### Layer spacing, interlayer binding energy and mean nearest-neighbour distance of sheets that contain selenium

For 11 sheets that contain selenium, the layer spacing, interlayer binding energy and mean nearest-neighbour distance were calculated with MACE-MPA-0+D3(BJ). The calculations were run in MACE 0.3.16, and the results are collected in the table below.

| crystal | form | layer spacing (Å) | binding energy of the two layers (J/m²) | mean nearest-neighbour distance (Å) |
|---|---|---|---|---|
| WSeS | parallel, S over W | 6.241 | 0.5359 | 2.45 |
| GaSe | turned 180°, Se over a hollow | 7.903 | 0.3155 | 2.46 |
| SnSe2 | parallel, Se over Sn | 6.220 | 0.3738 | 2.72 |
| BiSbTeSe2 | parallel, Se over Se | 10.645 | 0.2014 | 2.90 |
| GaInTeSe | turned 180°, Te over a hollow | 8.261 | 0.2812 | 2.64 |
| InSe | parallel, Se over Se | 9.392 | 0.1630 | 2.66 |
| MoSe2 | turned 180°, Se over a hollow | 6.415 | 0.4715 | 2.53 |
| BiSbTe2Se | turned 180°, Te over Sb | 10.096 | 0.4217 | 3.01 |
| GaInSe2 | parallel, Se over Ga | 8.338 | 0.2834 | 2.58 |
| Ga2SeS | parallel, S over a hollow | 8.045 | 0.3105 | 2.41 |
| Sb2Te2Se | parallel, Te over Se | 10.834 | 0.2680 | 2.95 |

The interlayer binding energy ranges from 0.1630 J/m² for InSe to 0.5359 J/m² for WSeS. A higher interlayer binding energy usually goes together with a smaller layer spacing in this table. The tendency does not hold for BiSbTe2Se and GaInTeSe. Of the two, BiSbTe2Se has the higher interlayer binding energy, at 0.4217 J/m² compared with 0.2812 J/m². Its layer spacing, however, is larger: 10.096 Å compared with 8.261 Å. The mean interlayer binding energy is 0.2425 J/m² for the 3 crystals that contain indium. It is 0.3623 J/m² for all other crystals in the table.